## Crystals of two elements and their calculated density and bulk modulus

In the table below are the density and bulk modulus of 11 crystals of two elements. These values were not taken from elsewhere but calculated by us with PW91 in SIESTA 5.4.2. No calculation stands behind the mean atomic mass, which we obtained from the formula of each crystal.

```
crystal             density (g/cm³)  bulk modulus (GPa)  mean atomic mass (u)
MgO (Pm-3n)                     2.2               84.58                 20.15
ZnO (wurtzite)                  5.5              144.01                 40.69
TiAu (CsCl type)               11.6              133.14                122.42
CdSe (wurtzite)                 5.4               52.04                 95.69
HgTe (zinc blende)              7.4               42.69                164.09
InAs (wurtzite)                 5.3               48.50                 94.87
GaP (wurtzite)                  3.9               74.71                 50.35
PdIr (P4/mmm)                  16.8              255.58                149.32
HgSe (wurtzite)                 7.8               58.85                139.78
InSb (wurtzite)                 5.3               37.09                118.29
TiN (rock salt)                 5.3              278.01                 30.94
```

Among these crystals, PdIr has the highest density, at 16.8 g/cm³, while MgO has the lowest, at 2.2 g/cm³. On the whole, crystals with a higher density also tend to have a higher mean atomic mass, although the trend is not without exceptions.

This tendency does not hold everywhere. ZnO has a higher density than InSb (5.5 g/cm³ against 5.3 g/cm³), yet its mean atomic mass of 40.69 u is lower than the 118.29 u of InSb. Although the atoms of InSb are heavier, it is the less dense of the two because they take up more room, with a volume per atom of 36.8 Å³ against 12.2 Å³ for ZnO. Since density is the mean atomic mass divided by the volume per atom, the larger volume accounts for the result. CdSe and TiN have almost the same density (5.4 g/cm³ and 5.3 g/cm³), yet their mean atomic mass differs clearly, at 95.69 u and 30.94 u.